Calculations with LDA, carried out in VASP, provide the minimum optical phonon frequency and density of states near the Fermi level of the 11 crystals of space group P6/mmm listed below. The mean atomic mass is not a calculated result. It follows directly from the chemical formula.

```
crystal,min. optical phonon at Γ (cm⁻¹),mean atomic mass (u),DOS within 0.2 eV of the Fermi level (states/eV per atom)
BaPd5,62.7,112,0.89
SrPd5,65.0,103,0.86
Cu2Mo,84.9,74,0.81
In2Ni3Au,28.8,100,0.76
TiCu2,80.2,58,0.70
SrGa2,76.5,76,0.43
SrAu5,43.8,179,0.38
YB2,360.2,37,0.34
TaCu2,111.2,103,0.33
MgB2,347.7,15,0.23
MgTiB4,236.4,19,0.14
```

At 360.2 cm⁻¹, the minimum optical phonon frequency of YB2 is the highest in this set. That of In2Ni3Au, at 28.8 cm⁻¹, is the lowest. The data indicate that mean atomic mass and minimum optical phonon frequency tend to move in opposite directions. A higher mean atomic mass is mostly accompanied by a lower minimum optical phonon frequency. The tendency is not followed by TaCu2 and SrGa2. Here TaCu2 has the higher mean atomic mass, 103 u compared with 76 u, while its minimum optical phonon frequency of 111.2 cm⁻¹ is higher than the value of 76.5 cm⁻¹ for SrGa2. A second exception is given by BaPd5 and In2Ni3Au. Of the two, the higher mean atomic mass belongs to BaPd5 (112 u, against 100 u for In2Ni3Au), while its minimum optical phonon frequency of 62.7 cm⁻¹ is nonetheless higher than the 28.8 cm⁻¹ of In2Ni3Au.